Calculations with RPBE in PySCF give the electron affinity, band gap and ionisation energy shown here. The set holds 6 films with (110) faces. All structures come from an earlier relaxation with PBEsol.

| crystal | crystal structure | film | electron affinity (eV) | band gap (eV) | ionisation energy (eV) |
|---|---|---|---|---|---|
| EuS(110) | rock salt | 4.0 Å | 1.68 | 1.16 | 2.84 |
| LiAgCl2(110) | P4/mmm | 8.0 Å | 3.34 | 1.50 | 4.84 |
| Zn2TeSe(110) | – | 8 Å, Te at the surface | 2.97 | 1.94 | 4.91 |
| AlSb(110) | zinc blende | 8.7 Å | 4.14 | 0.79 | 4.92 |
| Cs3I2Br(110) | P4/mmm | 6.3 Å | 1.25 | 3.79 | 5.04 |
| LiI(110) | rock salt | 10.5 Å | 2.04 | 3.64 | 5.68 |

Band gap and electron affinity tend to move in opposite directions. Where the band gap is larger, the electron affinity is mostly smaller. Zn2TeSe(110) goes against this. Its band gap is larger than that of EuS(110), 1.94 eV against 1.16 eV. Yet its electron affinity is larger: 2.97 eV against 1.68 eV. Of all the crystals here, AlSb(110) has the largest electron affinity. Its value is 4.14 eV. The smallest electron affinity is that of Cs3I2Br(110), 1.25 eV.